The table lists the band gap and ionisation energy of 12 films that contain oxygen, all calculated with r2SCAN+rVV10 in VASP. The crystal structures were relaxed beforehand with PBE, a different method from the one used here.

```
crystal         crystal structure                    film  band gap (eV)  ionisation energy (eV)
TiGe2O6(001)                   C2                   5.9 Å           3.23                    8.14
AlNO4(100)                    I-4                   4.6 Å           3.38                    8.00
GeSnO4(010)                  Cmmm                  10.0 Å           1.20                    7.53
Si2SO3(001)                     –   7 Å, S at the surface           3.30                    7.36
Si2SeO3(001)                    –  7 Å, Se at the surface           2.81                    6.75
MgTi2O5(001)                 Cmcm                   5.1 Å           3.17                    6.33
LiPbIO(010)                  C2/m                   6.1 Å           3.20                    5.90
MgSiO3(10-11)                 R-3                   7.9 Å           3.70                    5.83
HfO2(100)                P4_2/nmc                   9.0 Å           3.57                    5.30
Sr2ZrHfO6(001)             P2_1/c                   5.9 Å           3.66                    5.24
NbVO4(100)                   Imm2                   8.0 Å           0.27                    4.74
ZrTiO4(001)                  P2_1                   5.1 Å           2.97                    4.68
```

The ionisation energy spans from ZrTiO4(001), at 4.68 eV, to TiGe2O6(001), at 8.14 eV. Knowing the band gap here tells you little about the ionisation energy. Compare TiGe2O6(001) and MgTi2O5(001): the band gap is almost equal (3.23 eV against 3.17 eV), the ionisation energy is not (8.14 eV against 6.33 eV).